This file covers 11 point defects in crystals that contain sodium. Their change in volume per atom and distance to the site's neighbours are results of calculations with SevenNet-0+D3(BJ) in SevenNet, not measured values.

```
crystal     crystal structure                                              defect  change in volume (%)  mean distance to neighbours (Å)
Na4BrCl3                 Immm  8.33% Se, −0.75% biaxial strain in the (100) plane                  0.90                            2.871
NaLiTaNbO6                 R3                          Pb-doped, cell of 40 atoms                  2.74                            2.557
NaGaS2                  I-42d                          Mn-doped, cell of 32 atoms                 −0.45                            2.486
NaAlAsI                  Fmmm     12.5% Se, +1% biaxial strain in the (010) plane                 −0.28                            2.456
NaTi2BiO6                C2/m                           F-doped, cell of 30 atoms                  1.04                            2.121
NaNO3                    R-3c                                             16.7% F                  3.06                            2.002
NaLiNbSbO6                 R3                          Mo-doped, cell of 40 atoms                  0.18                            1.986
Na3VO4                  I-42m                          Ti-doped, cell of 32 atoms                  0.66                            1.835
NaYC2O6                    C2                          Ga-doped, cell of 30 atoms                  5.63                            1.776
Na7Al3O8                  P-1                          Si-doped, cell of 36 atoms                  0.22                            1.661
NaH3SO5                    Cc                                                5% N                  1.13                            1.035
```

Within the present data, the change in volume per atom gives little indication of the distance to the site's neighbours.